The values in the following table are mean nearest-neighbour distance and formation energy for 10 crystals of space group Pmm2, all computed with PET-OMat-S in UPET.

\begin{tabular}{lrr}
\hline
crystal & mean nearest-neighbour distance (Å) & formation energy (eV/atom) \\
\hline
KLaPt2Sb2 & 2.879 & -0.74 \\
YAlAsP & 2.524 & -0.69 \\
VCrW2N4 & 2.113 & -0.54 \\
ZrHfSiGe & 2.732 & -0.52 \\
Co7PtSi4 & 2.327 & -0.38 \\
Zn3Pt3Sb2 & 2.678 & -0.19 \\
CaMgMn2Bi4 & 3.044 & -0.03 \\
CoNi6Pt & 2.479 & -0.01 \\
Mn2Fe3Co3 & 2.404 & 0.03 \\
NbAgIrMo & 2.813 & 0.06 \\
\hline
\end{tabular}

Of all entries, NbAgIrMo shows the highest formation energy (0.06 eV/atom) and KLaPt2Sb2 the lowest (−0.74 eV/atom). Across these crystals, the mean nearest-neighbour distance does not follow the formation energy in any obvious way.